# Computed volume per atom and density for crystals that contain copper

For 11 crystals that contain copper, the table gives the volume per atom and density obtained from MACE-MPA-0 calculations in MACE. From the formula alone follows the mean atomic mass, which is therefore not a calculated quantity.

```
crystal	volume per atom (Å³)	density (g/cm³)	mean atomic mass (u)
CuAuSnBi (P3m1)	22.8	10.70	147
CdCu2GeTe4 (I-4)	29.9	5.71	103
CuAgRh2 (Cm)	14.6	10.69	94
CdCuAgSnSe4 (I-4)	27.1	5.49	90
YCu (Pnma)	21.9	5.77	76
MnCuAs (P4/nmm)	14.7	7.29	64
CoCu3 (Cu3Au type)	11.7	8.84	62
CuAg2AsS4 (Aem2)	21.4	4.67	60
MnAl2Cu (P4/mmm)	13.1	5.44	43
SrCu3O4 (Cmmm)	13.8	5.13	43
Al7Cu (Pmmm)	15.8	3.32	32
```

The density ranges from 3.32 g/cm³ for Al7Cu to 10.70 g/cm³ for CuAuSnBi. The density and the mean atomic mass tend to rise together: crystals with a higher density mostly show a higher mean atomic mass. The tendency does not hold for CoCu3 and CdCu2GeTe4. Of the two, CoCu3 has the higher density (8.84 g/cm³ against 5.71 g/cm³), while its mean atomic mass is lower: 62 u against 103 u. The lower density of CdCu2GeTe4 comes from its volume per atom of 29.9 Å³, compared with 11.7 Å³ for CoCu3. This outweighs the greater mass of its atoms.